### Calculated values of density of states near the Fermi level and work function for sheets that contain selenium

The table below lists the density of states near the Fermi level and work function of 6 sheets that contain selenium, which I calculated with LDA in SIESTA. The structures used here are those obtained from an earlier relaxation with rev-vdW-DF2.

```
crystal            form  DOS within 0.2 eV of the Fermi level (states/eV per atom)  work function (eV)
CrAsSe4        2 layers                                                       0.51                5.85
CrPt3Se8   single layer                                                       0.50                5.68
NbFeSe2O2      2 layers                                                       0.68                5.53
Ta2PdSe6       2 layers                                                       0.14                5.39
MnPSe3     single layer                                                       0.40                4.96
Fe2NiSe3   single layer                                                       0.66                4.48
```

In this set, the density of states near the Fermi level is highest for NbFeSe2O2 and lowest for Ta2PdSe6. Within this set, the density of states near the Fermi level and the work function vary without any evident connection.